The following table holds 11 single layers. For each of them the in-plane Young's modulus and mean nearest-neighbour distance were calculated with PBE, and the program used was the unnamed code.

\begin{tabular}{lrr}
\hline
crystal & in-plane Young's modulus (N/m) & mean nearest-neighbour distance (Å) \\
\hline
WMoTe4 & 81.9 & 2.7367 \\
Hf2SeS3 & 74.5 & 2.5780 \\
MnPO3 & 65.8 & 1.7053 \\
FePTe3 & 61.4 & 2.4906 \\
Sb2Te3 & 55.5 & 3.0530 \\
InSbTe2Se & 51.2 & 2.8815 \\
In2Te3 & 48.3 & 2.9574 \\
In2Sb2Te5S & 47.3 & 2.8387 \\
As2Se3 & 38.4 & 2.5178 \\
Pb2SeS & 33.7 & 2.7609 \\
SnPb5O6 & 17.5 & 2.2921 \\
\hline
\end{tabular}

For these crystals, the in-plane Young's modulus does not rise or fall in any regular way with the mean nearest-neighbour distance. With mean nearest-neighbour distances of 2.7367 Å and 2.7609 Å, WMoTe4 and Pb2SeS are almost alike in this respect, yet the in-plane Young's modulus is 81.9 N/m for the one and 33.7 N/m for the other. The in-plane Young's modulus is highest for WMoTe4, at 81.9 N/m, and lowest for SnPb5O6, at 17.5 N/m.